## Table: band gap, ionisation energy and electron affinity of films that contain silicon

The table lists band gap, ionisation energy and electron affinity for 8 films that contain silicon. All values were calculated with PBE in VASP 6.6.1. The crystal structures were relaxed beforehand with LDA.

```
crystal          crystal structure              film  band gap (eV)  ionisation energy (eV)  electron affinity (eV)
Sc2TiSiO7(010)                  Cm            12.9 Å           3.90                   6.219                    2.32
SiO2(001)                 P4_12_12             6.9 Å           3.72                   7.879                    4.16
SiC(10-10)                wurtzite  13.3 Å, H-capped           2.57                   4.957                    2.39
SiGe2Sn(11-20)                P3m1   6.1 Å, H-capped           1.87                   5.005                    3.13
SnSiO4(010)                   Cmmm            15.9 Å           1.72                   7.048                    5.33
Si2Ge3Sn(11-20)               P3m1   8.0 Å, H-capped           1.16                   4.495                    3.33
Ge2SiN4(010)                P2_1/m             7.5 Å           1.02                   5.833                    4.82
TiSiO4(010)                   Cmmm             9.4 Å           0.63                   7.293                    6.67
```

The band gap ranges from 0.63 eV for TiSiO4(010) to 3.90 eV for Sc2TiSiO7(010). Sort the crystals by electron affinity. The band gap then mostly falls along the list. So a larger electron affinity tends to go with a smaller band gap. The tendency does not hold for SiO2(001) and SiGe2Sn(11-20). The electron affinity is 4.16 eV for SiO2(001) and 3.13 eV for SiGe2Sn(11-20). The band gap is 3.72 eV for SiO2(001) and 1.87 eV for SiGe2Sn(11-20), so larger for SiO2(001). The mean band gap is 1.35 eV for the 3 crystals that contain germanium, and 2.51 eV for the others.